Table of volume per atom and formation energy for crystals of 5 elements

Calculations with PBEsol in VASP gave the volume per atom and formation energy of the 15 crystals of 5 elements shown below.

| crystal | structure | volume per atom (Å³) | formation energy (eV/atom) |
|---|---|---|---|
| Ga4In4Bi3SbAs4 | R3m | 29.510 | -0.08 |
| AlGa2In3Sb3As3 | P31m | 28.521 | -0.09 |
| In12BiSb2As3P6 | P1 | 28.503 | -0.12 |
| GaIn2SbAsP | Pc | 27.410 | -0.12 |
| AlGa3Te2Se2S2 | P1 | 26.527 | -0.58 |
| Al3Ga2InAs4P2 | P1 | 22.773 | -0.38 |
| Al2GaInAs2P2 | Cm | 22.748 | -0.36 |
| YSc3AlInP6 | Pmm2 | 19.051 | -0.98 |
| LaAgPbTeO6 | F-43m | 14.084 | -1.44 |
| Ba4HfNb2SnO12 | P4/mmm | 13.934 | -2.92 |
| BaMnWSnO6 | F-43m | 13.066 | -2.04 |
| SrCaHfTiO6 | Pmm2 | 12.823 | -3.34 |
| YScSiGeO7 | P1 | 12.577 | -2.99 |
| TaNbVC2N | Pm | 10.867 | -0.44 |
| Sc4Al3GaIn2N10 | Cm | 10.425 | -1.17 |

Where the formation energy is higher, the volume per atom is mostly larger too. Compare TaNbVC2N and LaAgPbTeO6. The formation energy is higher for TaNbVC2N (-0.44 eV/atom) than for LaAgPbTeO6 (-1.44 eV/atom), while the volume per atom is smaller for TaNbVC2N (10.867 Å³) than for LaAgPbTeO6 (14.084 Å³). Dividing the table by whether the crystals contain oxygen gives 5 crystals with a mean formation energy of -2.55 eV/atom and a remainder with a mean of -0.43 eV/atom. Of all entries, Ga4In4Bi3SbAs4 has the highest formation energy, at -0.08 eV/atom. SrCaHfTiO6 has the lowest, at -3.34 eV/atom.